The table gives calculated values of the density of states near the Fermi level and Fermi velocity for 7 crystals of two elements. The calculations were done in Quantum ESPRESSO 7.5 with LDA. For the relaxation of the crystal structures, PBEsol was used, a different method from the one behind these values. The mean atomic mass does not come from the calculations, since it is fixed by the chemical formula.

| crystal | structure | mean atomic mass (u) | DOS within 0.2 eV of the Fermi level (states/eV per atom) | mean Fermi velocity (×10⁵ m/s) |
|---|---|---|---|---|
| InAs | rock salt | 94.9 | 0.6 | 8.608 |
| ZrNi | Cmcm | 75.0 | 0.7 | 3.207 |
| Cu3Ir | Cmmm | 95.7 | 0.5 | 5.193 |
| Re2W | Fmmm | 185.4 | 0.9 | 6.755 |
| NiCu3 | C2/m | 62.3 | 0.5 | 5.113 |
| CoRh | R-3m | 80.9 | 1.6 | 3.560 |
| VNi2 | Immm | 56.1 | 0.8 | 3.527 |

- Crystals with a higher Fermi velocity mostly have a higher mean atomic mass as well, although this is a tendency and not a strict rule.
- InAs departs from this tendency: its Fermi velocity is higher than that of Cu3Ir (8.608 ×10⁵ m/s against 5.193 ×10⁵ m/s), yet its mean atomic mass is lower (94.9 u against 95.7 u).
- The mean Fermi velocity is 3.949 ×10⁵ m/s for the 3 crystals that contain nickel and 6.029 ×10⁵ m/s for the others.